The table lists formation energy, volume per atom, band gap and density for 11 crystals of space group R-3m that contain chlorine. I calculated all values with PBE in the unnamed plane-wave code.

| crystal | formation energy (eV/atom) | volume per atom (Å³) | band gap (eV) | density (g/cm³) |
|---|---|---|---|---|
| Cs4TaBiCl12 | -1.6693 | 37.41 | 1.17 | 3.321 |
| GdTaP2Cl2 | -0.6181 | 22.03 | 0.00 | 5.917 |
| Cs4NbBiCl12 | -1.6383 | 37.24 | 0.62 | 3.119 |
| LuTaP2Cl2 | -0.5236 | 21.52 | 0.00 | 6.284 |
| LaTaP2Cl2 | -0.6925 | 23.25 | 0.00 | 5.389 |
| Cs4TiGeCl12 | -1.6834 | 33.07 | 2.28 | 3.006 |
| Li2HCl | -1.0358 | 13.26 | 4.02 | 1.576 |
| YTaP2Cl2 | -0.5933 | 21.95 | 0.00 | 5.076 |
| Cs2BrCl | -1.9454 | 47.28 | 4.43 | 3.347 |
| SrPbCl4 | -1.8731 | 29.22 | 4.15 | 4.135 |
| ScTaP2Cl2 | -0.4766 | 19.04 | 0.00 | 5.215 |

I split the table: 6 crystals contain tantalum, with a mean band gap of 0.19 eV. The rest have a mean of 3.10 eV. The formation energy and the band gap tend to move in opposite directions here. Li2HCl and Cs4TaBiCl12 go against this. Li2HCl has the higher formation energy (-1.0358 eV/atom against -1.6693 eV/atom), yet its band gap is larger: 4.02 eV against 1.17 eV.